Defect formation energy, maximum shift of a host atom and maximum gap near the Fermi level for a set of copper interstitials

The table lists 10 copper interstitials with their defect formation energy, maximum shift of a host atom and maximum gap near the Fermi level. All values were calculated with PBEsol in Quantum ESPRESSO.

| crystal | crystal structure | defect | defect formation energy (eV) | max. shift of a host atom (Å) | max. gap near the Fermi level (eV) |
|---|---|---|---|---|---|
| Ba3HfTi2O9 | Cmm2 | Cu interstitial, cell of 31 atoms | 4.9 | 0.5 | 1.4 |
| Cr2O3 | R-3c | Cu interstitial, cell of 41 atoms | 4.5 | 0.2 | 1.2 |
| Zr3Si3N8 | R3 | Cu interstitial, cell of 29 atoms | 3.1 | 0.3 | 2.2 |
| Zn2SeS | P-4m2 | Cu interstitial, cell of 33 atoms | 2.8 | 0.1 | 1.3 |
| Hf3N4 | I-43d | Cu interstitial, cell of 29 atoms | 2.2 | 0.3 | 1.6 |
| NbFeSb | half-Heusler | Cu interstitial, cell of 25 atoms | 2.1 | 0.1 | 0.4 |
| KH | rock salt | Cu interstitial, cell of 33 atoms | 1.9 | 0.7 | 2.1 |
| Ca3PI3 | I4_132 | Cu interstitial, cell of 29 atoms | 1.9 | 0.4 | 1.6 |
| AgBr | rock salt | Cu interstitial, cell of 33 atoms | 1.6 | 0.2 | 0.3 |
| PbTe | rock salt | Cu interstitial, cell of 33 atoms | 0.8 | 0.2 | 0.4 |

The maximum gap near the Fermi level ranges from 0.3 eV for the Cu interstitial in AgBr to 2.2 eV for the Cu interstitial in Zr3Si3N8. As a rule, the maximum gap near the Fermi level is larger where the maximum shift of a host atom is larger. The rule does not always hold. The Cu interstitial in Zr3Si3N8 and the Cu interstitial in Ba3HfTi2O9 are a counterexample. With 0.5 Å against 0.3 Å, the Cu interstitial in Ba3HfTi2O9 has the larger maximum shift of a host atom. But its maximum gap near the Fermi level is smaller: 1.4 eV, against 2.2 eV for the Cu interstitial in Zr3Si3N8. All defects here carry no charge. The energies assume that atoms are exchanged with the pure elements.